Calculated maximum shift of a host atom and outward shift of the neighbours of point defects in crystals that contain titanium

Below are the calculated maximum shift of a host atom and outward shift of the neighbours of 15 point defects in crystals that contain titanium. All values were obtained with rVV10 in the unnamed plane-wave code.

| crystal | crystal structure | defect | max. shift of a host atom (Å) | mean outward shift of neighbours (Å) |
|---|---|---|---|---|
| TiSe2 | P6_3mc | Ti vacancy, cell of 23 atoms | 0.816 | 0.01 |
| Ti2Sn3Se2S8 | P3m1 | S vacancy (site 2 of 8), cell of 44 atoms | 0.710 | 0.04 |
| TiMnSe3 | Cm | Ti vacancy, cell of 29 atoms | 0.681 | 0.03 |
| TiWMo2Te8 | Imm2 | Mo vacancy, cell of 23 atoms | 0.477 | 0.02 |
| Hf4TiSe10 | P-3m1 | Se vacancy (site 4 of 5), cell of 59 atoms | 0.316 | 0.30 |
| TiMoSe2S2 | P3m1 | Se-on-Mo antisite, cell of 24 atoms | 0.220 | 0.12 |
| TiSnSeS3 | P3m1 | Se-on-S antisite (site 1 of 6), cell of 36 atoms | 0.188 | 0.06 |
| TiReMo2Te8 | Pmm2 | Te vacancy (next to 2 Mo and 1 Re), cell of 23 atoms | 0.150 | 0.04 |
| Zr3TiTe7Se | P3m1 | Ti-on-Te antisite (site 2 of 7), cell of 36 atoms | 0.140 | -0.08 |
| TiNb2PtS8 | P3m1 | Pt-on-S antisite (site 5 of 8), cell of 36 atoms | 0.138 | 0.09 |
| Zr3TiSe3S5 | P3m1 | Ti-on-Zr antisite (site 3 of 3), cell of 36 atoms | 0.114 | -0.09 |
| TiPt2SnSe8 | P3m1 | Ti-on-Pt antisite (site 1 of 2), cell of 36 atoms | 0.099 | 0.04 |
| ZrTiS4 | P-3m1 | Zr-on-Ti antisite, cell of 24 atoms | 0.092 | 0.09 |
| Ti2Sn3Se4S6 | P3m1 | Se-on-S antisite (site 4 of 6), cell of 45 atoms | 0.046 | 0.04 |
| Zr2TiSe4S2 | P3m1 | Se vacancy (site 4 of 4), cell of 35 atoms | 0.036 | 0.03 |

At 0.816 Å, the maximum shift of a host atom of the Ti vacancy in TiSe2 is the largest in the set. That of the Se vacancy in Zr2TiSe4S2, 0.036 Å, is the smallest. The outward shift of the neighbours varies without clear dependence on the maximum shift of a host atom in this table. The maximum shift of a host atom of the Ti-on-Te antisite in Zr3TiTe7Se (0.140 Å) is close to that of the Pt-on-S antisite in TiNb2PtS8 (0.138 Å), whereas the outward shift of the neighbours differs markedly, at -0.08 Å and 0.09 Å.